Densities of states near the Fermi level computed for a set of crystals that contain molybdenum

Calculations with PBE in Quantum ESPRESSO 7.5 gave the densities of states near the Fermi level of the 9 crystals that contain molybdenum listed here. Before these calculations, the structures had been relaxed with PBEsol. Mean atomic masses were taken from the formulas and did not come from the calculations.

\begin{tabular}{lrrr}
\hline
crystal & structure & DOS within 0.2 eV of the Fermi level (states/eV per atom) & mean atomic mass (u) \\
\hline
Ti2CoMo & P4/mmm & 0.94 & 62.65 \\
Ti2Mo2CN & I-4m2 & 0.80 & 52.28 \\
TaMoC2 & Pmm2 & 0.62 & 75.23 \\
TiMo5 & P2/m & 0.61 & 87.94 \\
WMo3 & Cmmm & 0.60 & 117.92 \\
Ti3Ga4Mo3 & Amm2 & 0.42 & 71.03 \\
Ti4MoN5 & R-3m & 0.42 & 35.75 \\
TiTaMoP3 & P3m1 & 0.39 & 69.61 \\
TaWMoSi6 & Cm & 0.25 & 69.92 \\
\hline
\end{tabular}

The density of states near the Fermi level showed no clear dependence on mean atomic mass across the table. The highest density of states near the Fermi level was found for Ti2CoMo, at 0.94 states/eV per atom. The lowest density of states near the Fermi level belonged to TaWMoSi6, at 0.25 states/eV per atom. Of the entries, 3 contain tantalum. Their mean density of states near the Fermi level was 0.42 states/eV per atom, compared with 0.63 states/eV per atom for the others.

It was not shown by calculations of this kind that all of these crystals can be made, and some exist only on paper.